Below you'll find maximum shift of a host atom and defect formation energy of 10 point defects in crystals that contain tellurium, as calculated with PBE in CP2K 2026.2.

```
crystal,crystal structure,defect,max. shift of a host atom (Å),defect formation energy (eV)
ZnCdTe2,P3m1,"Zn-on-Te antisite (next to 1 Cd and 3 Zn), cell of 36 atoms",0.558,3.39
BiSbTe2Se,–,"Bi vacancy, sheet, cell of 19 atoms",2.178,2.12
Pt2TeSe3,–,"Se vacancy (site 2 of 3), sheet, cell of 23 atoms",0.633,1.96
GeTe,R3m,"Ge-on-Te antisite, cell of 32 atoms",0.264,1.90
Sn4PbTe5,I4/mmm,"Sn vacancy (site 2 of 2), cell of 29 atoms",0.214,1.48
Hg3Te2S,P3m1,"Hg-on-S antisite, cell of 24 atoms",0.581,0.89
CdHg2Te2Se,P3m1,"Te-on-Se antisite, cell of 24 atoms",0.132,0.01
Pb4TeSeS2,R3m,"S-on-Se antisite, −2% biaxial strain in the (0001) plane, cell of 32 atoms",0.105,0.01
SrCaTeS,R3m,"Sr-on-Ca antisite, cell of 28 atoms",0.073,-0.03
SnSb2Te2S2,–,"S-on-Te antisite (next to 3 Sb), sheet, cell of 28 atoms",0.054,-0.15
```

Of all entries, the Bi vacancy in BiSbTe2Se shows the largest maximum shift of a host atom, 2.178 Å, and the S-on-Te antisite in SnSb2Te2S2 the smallest, 0.054 Å. There is a tendency for defect formation energy and maximum shift of a host atom to rise together: where the defect formation energy is higher, the maximum shift of a host atom is usually larger too. The Zn-on-Te antisite in ZnCdTe2 goes against this: its defect formation energy is higher than that of the Se vacancy in Pt2TeSe3 (3.39 eV against 1.96 eV), yet its maximum shift of a host atom is smaller, 0.558 Å against 0.633 Å. Energies refer to neutral defects, with atoms exchanged with the pure elements.